The density and volume per atom of crystals of space group R-3m

Calculations with BLYP in VASP 6.6.1 gave the density and volume per atom of 6 crystals of space group R-3m, which are collected in the table below. The mean atomic mass was determined from the chemical formula and not from the calculations.

```
crystal	density (g/cm³)	mean atomic mass (u)	volume per atom (Å³)
Te	5.9	128	35.99
Li	0.6	7	19.86
CuAu	13.0	130	16.64
PdPt	15.2	151	16.47
CoO	6.3	37	9.89
B	2.4	11	7.39
```

Within this table, the density showed no consistent dependence on the volume per atom. The densities reported here were the mean atomic mass divided by the volume per atom, taken in u and Å³ respectively and multiplied by 1.6605 to give g/cm³. The largest volume per atom in the table was that of Te (35.99 Å³), and the smallest was that of B (7.39 Å³).